For 13 crystals that contain nitrogen, the elastic constant C33 and formation energy were calculated with MACE-MPA-0. The program used was MACE 0.3.16. The table below shows the results.

| crystal | structure | C33 (GPa) | formation energy (eV/atom) |
|---|---|---|---|
| CrMoN2 | P3m1 | 745 | -0.42 |
| ZrRuMo4N6 | P3m1 | 658 | -0.35 |
| YSc2N3 | P-3m1 | 392 | -1.84 |
| ZrHf2Nb2N5 | R-3m | 385 | -1.49 |
| Sc3AlInN5 | R3m | 378 | -1.31 |
| ZrTiMoN3 | P3m1 | 347 | -1.22 |
| Hf8Al2C3N3 | P-3m1 | 303 | -1.18 |
| Zn2Ni3Pd3N2 | P4mm | 261 | -0.02 |
| ZrGeN2 | P4/mmm | 233 | -0.46 |
| ZrHfN2O | I4mm | 202 | -2.21 |
| YAlIn2N4 | I-4 | 156 | -0.66 |
| AlNO4 | I-4 | 105 | -1.17 |
| RbScCdN2 | P-4m2 | 61 | -0.36 |

Zn2Ni3Pd3N2 has the highest formation energy, -0.02 eV/atom. ZrHfN2O has the lowest, -2.21 eV/atom. There is no clear trend linking the formation energy to the elastic constant C33 in this set of crystals. If we take the 3 crystals that contain hafnium, their average formation energy is -1.63 eV/atom. The remaining crystals average -0.78 eV/atom.